**Crystals that contain aluminium: mean nearest-neighbour distance and isotopically pure lattice thermal conductivity at 300 K**

For each of 15 crystals that contain aluminium, mean nearest-neighbour distance and isotopically pure lattice thermal conductivity at 300 K are given. These were obtained with r2SCAN, run in the unnamed code.

\begin{tabular}{lrrr}
\hline
crystal & structure & mean nearest-neighbour distance (Å) & lattice thermal conductivity at 300 K, single isotopes (W/(m K)) \\
\hline
GaAl3N4 & R3m & 1.895 & 138.7 \\
Al2Ga3As5 & Imm2 & 2.454 & 34.0 \\
Al2SbAs & Pmn2\_1 & 2.510 & 41.9 \\
AlIn2SbAs2 & Cm & 2.565 & 13.9 \\
InAlSb2 & Pmn2\_1 & 2.708 & 13.3 \\
AlIn2Sb3 & P3m1 & 2.751 & 13.9 \\
Al5As4P & Imm2 & 2.425 & 51.9 \\
Al5InSb6 & P3m1 & 2.690 & 22.1 \\
Al2Ga3Sb5 & R3m & 2.660 & 36.0 \\
Al6SbAs3P2 & P3m1 & 2.438 & 35.9 \\
Al2In3P5 & R3m & 2.438 & 29.2 \\
Al3InP4 & Pmm2 & 2.390 & 32.2 \\
Al2Ga3P5 & R3m & 2.364 & 50.0 \\
InAlN2 & Pmn2\_1 & 1.946 & 66.3 \\
AlGa7N8 & P3m1 & 1.926 & 147.5 \\
\hline
\end{tabular}

A tendency is seen: as the isotopically pure lattice thermal conductivity at 300 K rises, the mean nearest-neighbour distance mostly falls. The trend is not followed by Al2SbAs and Al3InP4. The isotopically pure lattice thermal conductivity at 300 K of Al2SbAs is higher (41.9 W/(m K), against 32.2 W/(m K) for Al3InP4), while the mean nearest-neighbour distance of Al2SbAs, at 2.510 Å, is larger than the 2.390 Å of Al3InP4. The 3 crystals that contain nitrogen have a mean isotopically pure lattice thermal conductivity at 300 K of 117.5 W/(m K), the others a mean of 31.2 W/(m K). The isotopically pure lattice thermal conductivity at 300 K ranges from 13.3 W/(m K) for InAlSb2 to 147.5 W/(m K) for AlGa7N8.